**Table of crystals that contain cobalt with net spin moments per atom**

This table holds net spin moments per atom of 8 crystals that contain cobalt. None of it is measured. I calculated everything with AM05 in Quantum ESPRESSO. The geometries come from an earlier r2SCAN relaxation. The mean atomic mass is not a calculated result. It follows from the formula.

| crystal | mean atomic mass (u) | net moment per atom (μB) |
|---|---|---|
| Fe3Co2Pt (P-3m1) | 80.08 | 2.15 |
| Fe2CoNi3Pt2 (Pmmm) | 92.11 | 1.29 |
| GaFeCo2 (Heusler) | 60.86 | 1.26 |
| CoPdPtW (Pmmm) | 136.07 | 0.01 |
| AlGaFe2Co4 (P4/mmm) | 55.52 | 1.25 |
| FeCoPdPt (Pmmm) | 104.07 | 1.44 |
| Fe3Co2Ni (P-3m1) | 57.35 | 2.11 |
| CoS2 (Pa-3) | 41.02 | 0.33 |

In this table the net spin moment per atom does not follow the mean atomic mass in any clear way. The net spin moment per atom ranges from 0.01 μB for CoPdPtW to 2.15 μB for Fe3Co2Pt.